Films with (010) faces and their calculated ionisation energy and band gap

This table gives the ionisation energy and band gap of 9 films with (010) faces, as obtained from HSE06@PBE calculations carried out in GPAW 26.7.0. All structures were taken from an earlier relaxation with PBEsol.

\begin{tabular}{lrrrr}
\hline
crystal & crystal structure & film & ionisation energy (eV) & band gap (eV) \\
\hline
Sn3PbO8(010) & Cmmm & 10.3 Å & 8.42 & 1.389 \\
BaSeO3(010) & P2\_1/m & 11.3 Å & 7.13 & 4.916 \\
Li2AlGaO4(010) & C2/m & 7.1 Å & 7.11 & 4.339 \\
ZnCd2SeS2(010) & Imm2 & 12.2 Å & 6.38 & 2.385 \\
Al4GaAs5(010) & Imm2 & 10.1 Å & 5.60 & 1.370 \\
AlGa4InAs6(010) & Cm & 6.1 Å & 5.49 & 0.782 \\
BaSeS(010) & Cc & 9.6 Å & 4.94 & 2.299 \\
Ga3SbAs2(010) & Imm2 & 18.6 Å & 4.82 & 1.138 \\
Na3AlGeSe(010) & Ima2 & 6.9 Å & 2.92 & 1.036 \\
\hline
\end{tabular}

The band gap is largest for BaSeO3(010) (4.916 eV) and smallest for AlGa4InAs6(010) (0.782 eV). In most cases, a higher ionisation energy goes together with a larger band gap.

A comparison of Sn3PbO8(010) with Li2AlGaO4(010) runs against this tendency: Sn3PbO8(010) has a higher ionisation energy (8.42 eV against 7.11 eV), and yet its band gap, 1.389 eV, is smaller than the 4.339 eV of Li2AlGaO4(010). Here, too, the tendency does not hold for Al4GaAs5(010) compared with BaSeS(010). With 5.60 eV, Al4GaAs5(010) has the higher ionisation energy of the two (against 4.94 eV for BaSeS(010)), but its band gap, 1.370 eV, is smaller than that of BaSeS(010), 2.299 eV. The 3 crystals that contain oxygen have a mean band gap of 3.548 eV, compared with 1.502 eV for the remaining crystals.